Calculated band gaps for crystals that contain germanium

I ran GLLB-SC calculations in GPAW for 10 crystals that contain germanium, and the table collects the resulting band gaps. The atomic positions and cells had been relaxed with PBEsol before I ran these calculations. I include the mean atomic mass for reference. It depends only on the formula.

| crystal | band gap (eV) | mean atomic mass (u) |
|---|---|---|
| GeSnTe2 (Pm) | 0.212 | 111.63 |
| Si3Ge3Sn2 (Cm) | 0.400 | 67.45 |
| SiGe (Pmma) | 0.643 | 50.36 |
| SiGe (P6_3/mmc) | 0.693 | 50.36 |
| Si2Ge (P3m1) | 0.950 | 42.93 |
| Si3Ge (Cm) | 0.956 | 39.22 |
| Y2MoGeS8 (I-4m2) | 1.591 | 50.24 |
| GeSn2N4 (Pm) | 1.654 | 52.30 |
| GeSeS (Cc) | 3.145 | 61.22 |
| WGePbO6 (P2) | 5.145 | 62.18 |

The band gaps range from 0.212 eV for GeSnTe2 up to 5.145 eV for WGePbO6. Knowing the band gap of a crystal in this table does not help much in guessing its mean atomic mass. Averaging the band gap gives 0.728 eV for the 5 crystals that contain silicon and 2.349 eV for all the others.